## The outward shift of the neighbours, defect formation energy and maximum shift of a host atom of molybdenum vacancies

With MACE-MPA-0 in MACE, the outward shift of the neighbours, defect formation energy and maximum shift of a host atom were calculated for 14 molybdenum vacancies, and the table collects the results.

| crystal | crystal structure | defect | mean outward shift of neighbours (Å) | defect formation energy (eV) | max. shift of a host atom (Å) |
|---|---|---|---|---|---|
| W2MoS6 | – | Mo vacancy, sheet, cell of 35 atoms | -0.074 | 4.338 | 0.1 |
| WMo | CsCl type | Mo vacancy, cell of 31 atoms | -0.024 | 3.577 | 0.0 |
| HfMoC | Pnma | Mo vacancy, cell of 23 atoms | 0.031 | 3.124 | 0.2 |
| Mo3PC2 | R32 | Mo vacancy, cell of 23 atoms | -0.017 | 2.727 | 0.3 |
| RuMo | WC type | Mo vacancy, +1.6% biaxial strain in the (0001) plane, cell of 35 atoms | -0.035 | 2.003 | 0.0 |
| MnAl2Mo3 | P4mm | Mo vacancy (next to 5 Al, 1 Mn and 8 Mo), cell of 23 atoms | -0.034 | 1.761 | 0.1 |
| MoSi2 | Fmmm | Mo vacancy, +0.75% biaxial strain in the (110) plane, cell of 26 atoms | 0.003 | 1.647 | 0.0 |
| NbMoGe4 | Pmc2_1 | Mo vacancy, cell of 23 atoms | -0.029 | 1.557 | 0.1 |
| CrMo3N4 | P-6m2 | Mo vacancy (site 2 of 2), cell of 31 atoms | 0.005 | 1.037 | 0.2 |
| TiMo3N4 | P-6m2 | Mo vacancy (site 1 of 2), +1.5% biaxial strain in the (0001) plane, cell of 31 atoms | 0.057 | 1.007 | 0.2 |
| NbMoN2 | P3m1 | Mo vacancy (site 2 of 2), cell of 31 atoms | 0.028 | 0.958 | 0.1 |
| TaWMoN3 | P3m1 | Mo vacancy, cell of 23 atoms | 0.044 | 0.763 | 0.2 |
| TaMoN2 | P-3m1 | Mo vacancy, cell of 35 atoms | 0.065 | 0.381 | 0.3 |
| W2MoN3 | P-6m2 | Mo vacancy, +2% biaxial strain in the (0001) plane, cell of 23 atoms | 0.043 | 0.305 | 0.1 |

In the table, the largest outward shift of the neighbours belongs to the Mo vacancy in TaMoN2 (0.065 Å) and the smallest outward shift of the neighbours to the Mo vacancy in W2MoS6 (-0.074 Å). The defect formation energy and the outward shift of the neighbours tend to move in opposite directions across the table. The tendency does not hold for the Mo vacancy in HfMoC and the Mo vacancy in NbMoGe4: the defect formation energy of the Mo vacancy in HfMoC is higher (3.124 eV against 1.557 eV), but its outward shift of the neighbours, 0.031 Å, is larger than that of the Mo vacancy in NbMoGe4, -0.029 Å. The comparison of the Mo vacancy in WMo with the Mo vacancy in RuMo runs counter to the tendency as well: a higher defect formation energy, 3.577 eV as opposed to 2.003 eV, goes with an outward shift of the neighbours that is larger, -0.024 Å as opposed to -0.035 Å. A mean outward shift of the neighbours of 0.040 Å holds for the 6 crystals that contain nitrogen, and one of -0.022 Å for the others. The defects carry no charge, and their energies assume exchange of atoms with the pure elements.